The table lists formation energy and band gap for 10 crystals of space group P-4m2 that contain chlorine, calculated with PBE in GPAW 26.7.0. The results do not address whether each crystal can be made. Not all of them have been made, and some exist only on paper.

```
crystal         formation energy (eV/atom)  band gap (eV)
Cs3KLi2La2Cl12                       -2.18            4.6
Cs2Li2BrCl3                          -1.89            4.6
Cs2Sr2Br3Cl3                         -2.22            4.5
Cs2Ba2Br3Cl3                         -2.21            4.1
Cs2Pb2Br3Cl3                         -1.47            1.9
Zn2PCl                               -0.19            0.2
Co2PCl                                0.03            0.0
Ni2PCl                               -0.24            0.0
Cu2NCl                                0.34            0.0
Cr2PCl                               -0.03            0.0
```

Crystals with a larger band gap tend to have a lower formation energy. Cs2Li2BrCl3 and Cs2Ba2Br3Cl3 do not follow this tendency. Cs2Li2BrCl3 has the larger band gap (4.6 eV against 4.1 eV), but its formation energy is higher (-1.89 eV/atom against -2.21 eV/atom). The mean band gap is 3.9 eV among the 5 crystals that contain caesium and 0.0 eV among the rest.